Calculations with PBEsol in VASP provide the surface energy and density of states near the Fermi level of 12 films with (0001) faces, which are set out in the table below.

| crystal | crystal structure | film | surface energy (J/m²) | DOS within 0.2 eV of the Fermi level (states/eV per atom) |
|---|---|---|---|---|
| Zr3N2(0001) | R-3c | 10.4 Å | 2.659 | 0.7 |
| Rh(0001) | hcp | 17.5 Å | 2.404 | 1.7 |
| Co(0001) | P6_3/mmc | 13.9 Å | 2.456 | 0.9 |
| Zr(0001) | P6/mmm | 5.2 Å | 2.246 | 1.5 |
| TiW2(0001) | CdI2 type | 13.7 Å | 3.966 | 1.0 |
| La(0001) | P6_3/mmc | 8.8 Å | 0.806 | 1.9 |
| Ru(0001) | hcp | 17.0 Å | 3.025 | 1.0 |
| Au(0001) | hcp | 12.2 Å | 0.948 | 0.3 |
| Zr2Ta3(0001) | R-3m | 14.6 Å | 2.007 | 1.5 |
| Sr3MnN3(0001) | P6_3/m | 5.2 Å | 0.632 | 0.6 |
| Na(0001) | hcp | 9.3 Å | 0.234 | 0.5 |
| Ti(0001) | hcp | 18.3 Å | 2.158 | 1.4 |

In this table, the density of states near the Fermi level and the surface energy do not appear to be related in any clear way. Within this set, TiW2(0001) has the highest surface energy, at 3.966 J/m², whereas Na(0001) has the lowest surface energy, at 0.234 J/m².